**Computed elastic constant C33 and elastic constant C11 in crystals of four elements**

For 14 crystals of four elements, the elastic constant C33 and elastic constant C11 were calculated with PET-MAD-S 1.6, using UPET 0.3.1. The values are collected below.

```
crystal	C33 (GPa)	C11 (GPa)
Na2CdSiS4 (I-42m)	66	52.62
HgSnPb2Te4 (P4/mmm)	65	66.28
Mg6TeSe3S2 (P3m1)	74	73.48
TlCuSeS (P-4)	76	76.45
MgZn4Cd3Se8 (P3m1)	101	79.92
Pt4Te3SeS4 (R3m)	77	81.54
GaCd2CuS4 (I-42m)	91	82.78
LaPdRuSn2 (I-4m2)	119	87.83
SrHfBiSb (R3m)	83	92.56
SrCuAgSi (R3m)	75	124.88
CuAuPd2Sn (P3m1)	216	152.19
ScAlBiN3 (P3m1)	374	291.68
ZrHf2Ti2N5 (R3m)	378	401.16
HfTaNb2N4 (P-6m2)	572	498.33
```

- No crystal here has an elastic constant C11 above that of HfTaNb2N4, which is 498.33 GPa, and none has one below that of Na2CdSiS4, which is 52.62 GPa.
- Crystals with a higher elastic constant C11 mostly have a higher elastic constant C33 as well, though not in every case.
- Compare SrCuAgSi and MgZn4Cd3Se8: the elastic constant C11 is 124.88 GPa for SrCuAgSi and 79.92 GPa for MgZn4Cd3Se8, while the elastic constant C33 is 75 GPa and 101 GPa. So here the higher elastic constant C11 goes with the lower elastic constant C33.
- Averaged over the 3 crystals that contain nitrogen, the elastic constant C11 is 397.06 GPa. Over the rest it is 88.23 GPa.